**Data for crystals that contain oxygen: effective electron mass and volume per atom**

This table holds calculated effective electron mass and volume per atom for 12 crystals that contain oxygen. I ran the calculations in VASP 6.6.1 at the PBEsol level.

<table>
<tr><th>crystal</th><th>structure</th><th>electron mass (mₑ)</th><th>volume per atom (Å³)</th></tr>
<tr><td>Hf2TiGeO8</td><td>Cm</td><td>5.429</td><td>12.91</td></tr>
<tr><td>TiFe2PbO6</td><td>R3</td><td>5.115</td><td>11.19</td></tr>
<tr><td>LiAgCO3</td><td>P2_1</td><td>0.957</td><td>11.28</td></tr>
<tr><td>HfW2SnO10</td><td>Pm</td><td>0.910</td><td>12.80</td></tr>
<tr><td>BaSc2ZrO6</td><td>P4/mmm</td><td>0.745</td><td>12.74</td></tr>
<tr><td>KScZr2O6</td><td>Pmm2</td><td>0.705</td><td>14.16</td></tr>
<tr><td>Al4Bi2O9</td><td>Pbam</td><td>0.565</td><td>11.93</td></tr>
<tr><td>Sc4AlGa3O12</td><td>R3</td><td>0.527</td><td>10.52</td></tr>
<tr><td>Ga2O3</td><td>Cmc2_1</td><td>0.332</td><td>14.39</td></tr>
<tr><td>Sr2ZrSnO6</td><td>Pmm2</td><td>0.321</td><td>13.79</td></tr>
<tr><td>TaAlGe2O6</td><td>P4/mmm</td><td>0.239</td><td>11.42</td></tr>
<tr><td>Cd2SiSnO6</td><td>R3</td><td>0.211</td><td>11.68</td></tr>
</table>

- Sorting the crystals by effective electron mass does not bring their volume per atom into any recognisable order.
- The volume per atom of Ga2O3, 14.39 Å³, is the largest in the table, and that of Sc4AlGa3O12, 10.52 Å³, is the smallest.
- I split the table into the 3 crystals that contain zirconium and the others. The mean volume per atom is 13.56 Å³ for the first group and 12.01 Å³ for the second.